## Calculated mean nearest-neighbour distance and surface energy of films that contain sulfur

The table below lists the mean nearest-neighbour distance and surface energy of 12 films that contain sulfur, which I calculated with PET-OMat-S in UPET 0.3.1.

| crystal | crystal structure | film | mean nearest-neighbour distance (Å) | surface energy (J/m²) |
|---|---|---|---|---|
| TiS(11-20) | WC type | 9.7 Å | 2.4395 | 1.43 |
| Cr3S4(001) | C2/m | 5.4 Å | 2.1856 | 0.98 |
| MnS2(001) | Pa-3 | 8.3 Å | 2.2462 | 0.92 |
| TaAgS3(110) | Cmcm | 9.9 Å | 2.4333 | 0.71 |
| ZrHfS4(010) | P2_1/c | 9.4 Å | 2.4865 | 0.38 |
| ZnHgS2(10-10) | P6_3mc | 10.2 Å | 2.3683 | 0.26 |
| TiSnS4(110) | Imma | 10.2 Å | 2.3926 | 0.25 |
| MgZn4Se4S(11-20) | R3m | 4.0 Å | 2.3787 | 0.25 |
| In2SeS2(100) | C2 | 14.8 Å | 2.5722 | 0.23 |
| ZnHgTeS(11-20) | P3m1 | 6.5 Å | 2.4293 | 0.16 |
| SnPb4S5(11-20) | R-3m | 4.2 Å | 2.7004 | 0.16 |
| Al2S3(10-10) | R-3c | 3.5 Å | 2.2909 | 0.09 |

- The surface energy ranges from 0.09 J/m² for Al2S3(10-10) up to 1.43 J/m² for TiS(11-20).
- A plot of surface energy against mean nearest-neighbour distance for these crystals would show no clear trend.
- With 2.4395 Å and 2.4333 Å, TiS(11-20) and TaAgS3(110) are almost equal in mean nearest-neighbour distance. Their surface energy, however, is 1.43 J/m² and 0.71 J/m².